A table of calculated maximum atomic spin moments for crystals that contain manganese

Calculations with PBE in VASP gave the maximum atomic spin moments for 10 crystals that contain manganese, which are tabulated below. Values of the mean atomic mass were taken from the formula of each crystal rather than from the calculations.

```
crystal     structure  mean atomic mass (u)  max. spin moment of an atom (μB)
MnB              Pnma                 32.87                              1.95
Na2MnSnTe4         Cm                 91.25                              3.72
VMn3In2B4          Cm                 48.86                              1.55
MgMnF4         P4/mmm                 25.87                              4.60
Nb2V2MnC3    P6_3/mmc                 47.33                              3.47
MnO         NiAs type                 35.47                              4.22
Mn4Rh2C         Fd-3m                 62.51                              2.95
MnCo3            Cmmm                 57.93                              2.31
SrMnZnSb2        Pnma                 90.29                              3.69
Mn2AlGa          Pmmm                 51.65                              2.46
```

The extremes of the maximum atomic spin moment were 4.60 μB for MgMnF4 and 1.55 μB for VMn3In2B4. The maximum atomic spin moment and the mean atomic mass did not follow each other in any evident way.